Calculated density, volume per atom and effective hole mass of crystals of space group Imm2

Using SIESTA at the LDA level, we obtain the density, volume per atom and effective hole mass of 9 crystals of space group Imm2, listed in the table. The column for the mean atomic mass follows from each formula and needs no calculation.

```
crystal    mean atomic mass (u)  density (g/cm³)  volume per atom (Å³)  hole mass (mₑ)
Zn7SeS6                   52.07             4.56                18.954            0.41
AlGaInAs3                 72.72             4.99                24.210            0.09
W3MoS8                    75.33             7.37                16.965            0.62
In3AsP2                   80.22             5.15                25.864            0.08
W3MoSe2S6                 83.15             7.81                17.678            0.71
WMo3Se8                   91.95             7.70                19.819            0.95
Mo2Te3Se                 108.95             7.74                23.370            1.31
WMo3Te8                  124.37             8.44                24.457            1.35
Cd4HgTe5                 128.82             6.55                32.639            0.09
```

The table shows a tendency for the effective hole mass to increase with the density. A case that does not fit is the comparison of In3AsP2 (density 5.15 g/cm³, effective hole mass 0.08 mₑ) with Zn7SeS6 (density 4.56 g/cm³, effective hole mass 0.41 mₑ), where the higher density is accompanied by a smaller effective hole mass. Close values of the density (7.81 g/cm³ for W3MoSe2S6, 7.74 g/cm³ for Mo2Te3Se) do not bring close values of the effective hole mass, which are 0.71 mₑ and 1.31 mₑ. For the 5 crystals that contain molybdenum, the mean effective hole mass is 0.99 mₑ, compared with 0.17 mₑ for the rest.